### Survey of films that contain tellurium: surface energy and ionisation energy

Calculations with PBEsol in VASP give the surface energy and ionisation energy of the 11 films that contain tellurium listed below.

| crystal | crystal structure | film | surface energy (J/m²) | ionisation energy (eV) |
|---|---|---|---|---|
| GeTe2O6(010) | P2_1/c | 6.9 Å | 0.5 | 6.67 |
| TeSe5(100) | C2 | 10.5 Å | 0.4 | 5.70 |
| MgZn2Te3(11-20) | P3m1 | 8.7 Å | 0.3 | 5.42 |
| Mg3HgTe3S(11-20) | P3m1 | 6.7 Å | 0.3 | 5.50 |
| Mg2Zn2Te3S(010) | Cm | 8.5 Å | 0.3 | 5.65 |
| Zn2TeSe(11-20) | R3m | 4.1 Å | 0.3 | 5.58 |
| Cd2TeSe(100) | Pmn2_1 | 6.7 Å | 0.3 | 5.62 |
| LiGaTe2(11-20) | R3m | 6.5 Å | 0.3 | 5.41 |
| Hg5TeSe4(100) | I-4m2 | 8.8 Å | 0.2 | 5.14 |
| CdHgTeS(11-20) | P3m1 | 6.6 Å | 0.2 | 5.58 |
| Cd2Hg2Te3Se(11-20) | P3m1 | 4.5 Å | 0.2 | 5.40 |

Crystals with a higher ionisation energy mostly have a higher surface energy as well. The tendency does not hold for CdHgTeS(11-20) and LiGaTe2(11-20). The ionisation energy of CdHgTeS(11-20) is higher (5.58 eV against 5.41 eV), but its surface energy is lower (0.2 J/m² against 0.3 J/m²). Of all entries, GeTe2O6(010) shows the highest ionisation energy and Hg5TeSe4(100) the lowest ionisation energy.